Calculations with r2SCAN in VASP give the outward shift of the neighbours and maximum shift of a host atom of 8 point defects in crystals that contain arsenic, collected in the table.

| crystal | crystal structure | defect | mean outward shift of neighbours (Å) | max. shift of a host atom (Å) |
|---|---|---|---|---|
| AlGaInSb2As | Pm | As-on-Sb antisite (site 2 of 4), cell of 24 atoms | -0.1 | 0.146 |
| In5As4P | R3m | P-on-In antisite (site 3 of 5), cell of 30 atoms | -0.1 | 0.116 |
| Al3BAs2P2 | P3m1 | Al-on-As antisite (next to 1 Al and 3 B), cell of 32 atoms | 0.1 | 0.077 |
| AlIn2As3 | I-4m2 | As vacancy (next to 4 In), cell of 29 atoms | -0.4 | 0.442 |
| NiAs | NiAs type | As-on-Ni antisite, cell of 32 atoms | 0.1 | 0.140 |
| AlGa5As6 | Pm | As vacancy (site 4 of 6), cell of 23 atoms | -0.1 | 0.478 |
| Al2GaAs3 | P3m1 | As vacancy (next to 4 Al), cell of 23 atoms | -0.2 | 0.418 |
| AlIn2AsP2 | P3m1 | In vacancy (next to 1 As and 3 P), cell of 23 atoms | -0.2 | 0.360 |

- With 0.478 Å, the As vacancy in AlGa5As6 shows the largest maximum shift of a host atom. The Al-on-As antisite in Al3BAs2P2 shows the smallest, with 0.077 Å.
- Crystals with a larger outward shift of the neighbours tend to have a smaller maximum shift of a host atom.
- Compared with the In vacancy in AlIn2AsP2, the As vacancy in AlGa5As6 has a larger outward shift of the neighbours, -0.1 Å against -0.2 Å, and nevertheless a larger maximum shift of a host atom, 0.478 Å against 0.360 Å.